**Exercise: comparing minimum optical phonon frequency and mean nearest-neighbour distance across crystals of two elements**

For this exercise, 8 crystals of two elements were calculated with PBEsol in VASP 6.6.1, and the table gives their minimum optical phonon frequency and mean nearest-neighbour distance.

```
crystal	structure	min. optical phonon at Γ (cm⁻¹)	mean nearest-neighbour distance (Å)
Si5Pb	P3m1	49.5	2.393
Ag3As	Pmm2	57.6	2.854
NbC	NiAs type	70.7	2.223
CdAu3	Cu3Au type	74.8	2.916
Cu3N	ReO3 type	90.3	1.885
ZrC	P6_3mc	92.4	2.172
CoPt	C2/m	93.9	2.553
AgRu3	Cu3Au type	96.7	2.712
```

In this set, no crystal has a minimum optical phonon frequency above that of AgRu3 (96.7 cm⁻¹), and none has one below that of Si5Pb (49.5 cm⁻¹). In this table, the minimum optical phonon frequency and the mean nearest-neighbour distance show no clear relation.